**Calculated net spin moment per atom, formation energy and volume per atom of crystals of four elements**

The table lists the net spin moment per atom, formation energy and volume per atom of 12 crystals of four elements. The values were calculated with PBE+U in VASP. The mean atomic mass is not a calculated result. It follows from the chemical formula. Not every crystal listed here is known to be possible to make. Calculations of this kind cannot decide this, and some of the crystals exist only on paper.

| crystal | mean atomic mass (u) | net moment per atom (μB) | formation energy (eV/atom) | volume per atom (Å³) |
|---|---|---|---|---|
| K3Nb3Co2O12 (P-62m) | 35 | 0.000 | −2.38 | 15.85 |
| TaCr3Tl2O8 (R-3m) | 62 | 0.000 | −2.07 | 14.03 |
| Na3Tl3FeO4 (P6_3mc) | 73 | 0.000 | −1.15 | 18.54 |
| Na2VNiF7 (Imma) | 26 | 0.000 | −2.94 | 13.17 |
| Ba4Ni6MoO16 (Fmm2) | 46 | 0.000 | −1.78 | 18.46 |
| Sr3V2TlO8 (Aem2) | 50 | 0.024 | −2.65 | 13.99 |
| Ca7NiPt2O12 (R32) | 42 | 0.091 | −2.54 | 12.79 |
| Li3VP2O8 (C2/m) | 19 | 0.143 | −2.73 | 10.02 |
| Rb2Fe3Ge5O14 (P-1) | 39 | 0.167 | −2.00 | 14.35 |
| Ti2CrNiO6 (R3) | 30 | 0.200 | −2.72 | 10.49 |
| Li2VCr3O8 (C2/m) | 25 | 0.214 | −2.39 | 10.54 |
| Gd2MgTiO6 (P2_1/c) | 48 | 1.400 | −3.65 | 11.86 |

The table shows a tendency. The higher the formation energy, the larger the volume per atom, in most cases. Li2VCr3O8 goes against this tendency when set beside Na2VNiF7. Its formation energy is higher (−2.39 eV/atom against −2.94 eV/atom). Its volume per atom is smaller (10.54 Å³ against 13.17 Å³). The formation energy of Na3Tl3FeO4 is −1.15 eV/atom. This is the highest value in the table. The formation energy of Gd2MgTiO6 is the lowest, at −3.65 eV/atom.